The table below lists the degree of spin polarisation near the Fermi level and net spin moment per atom of 8 crystals of space group P-6m2, all calculated with r2SCAN+rVV10 in VASP. The geometries used here come from an earlier relaxation with PBE+D3(BJ).

```
crystal     degree of spin polarisation (%)  net moment per atom (μB)
VReSe2S2                                  8                     0.231
VSbS4                                    18                     0.172
NbFeAs2Cl2                               18                     0.355
VBiS4                                    19                     0.159
VBiTe4                                   20                     0.186
NbReS4                                   21                     0.082
VMoSe4                                   43                     0.164
VMoS4                                    53                     0.155
```

For degree of spin polarisation near the Fermi level, the extremes are VMoS4 at 53 % and VReSe2S2 at 8 %, the former being the highest and the latter the lowest in the set. There is a general tendency in the table for a larger net spin moment per atom to go with a lower degree of spin polarisation near the Fermi level, although it does not hold for every pair. Compare NbFeAs2Cl2 and VReSe2S2. Although NbFeAs2Cl2 has the larger net spin moment per atom (0.355 μB, with 0.231 μB for VReSe2S2), its degree of spin polarisation near the Fermi level is higher, at 18 % against 8 %.